Below are the change in volume per atom, maximum atomic spin moment and distance to the site's neighbours for 8 point defects in crystals that contain germanium. I computed every value with PBEsol in the unnamed code.

```json
[
  {"crystal": "MgGeO3", "crystal structure": "R-3", "defect": "Mn-doped, cell of 40 atoms", "change in volume (%)": 0.8, "max. spin moment of an atom (μB)": 4.146, "mean distance to neighbours (Å)": 2.159},
  {"crystal": "MgSc2GeO6", "crystal structure": "P2_1/c", "defect": "N-doped, cell of 40 atoms", "change in volume (%)": 0.8, "max. spin moment of an atom (μB)": 0.553, "mean distance to neighbours (Å)": 2.115},
  {"crystal": "ZnAg2GeSe4", "crystal structure": "I-4", "defect": "Cl-doped, cell of 32 atoms", "change in volume (%)": 0.7, "max. spin moment of an atom (μB)": 0.168, "mean distance to neighbours (Å)": 2.659},
  {"crystal": "Sr2Ni2SiGe", "crystal structure": "Pmm2", "defect": "25% Fe", "change in volume (%)": 0.7, "max. spin moment of an atom (μB)": 1.785, "mean distance to neighbours (Å)": 2.324},
  {"crystal": "GeO2", "crystal structure": "P3_121", "defect": "16.7% Ni", "change in volume (%)": 0.4, "max. spin moment of an atom (μB)": 1.967, "mean distance to neighbours (Å)": 1.795},
  {"crystal": "Mn2Ge", "crystal structure": "P6_3/mmc", "defect": "Ga-doped, cell of 36 atoms", "change in volume (%)": 0.3, "max. spin moment of an atom (μB)": 2.282, "mean distance to neighbours (Å)": 2.577},
  {"crystal": "MnCo2Ge", "crystal structure": "Heusler", "defect": "Cu-doped, cell of 32 atoms", "change in volume (%)": -0.5, "max. spin moment of an atom (μB)": 2.932, "mean distance to neighbours (Å)": 2.469},
  {"crystal": "ScGaSiGeO7", "crystal structure": "P1", "defect": "B-doped, cell of 44 atoms", "change in volume (%)": -2.8, "max. spin moment of an atom (μB)": 0.333, "mean distance to neighbours (Å)": 1.481}
]
```

The change in volume per atom does not follow the distance to the site's neighbours in any obvious way here.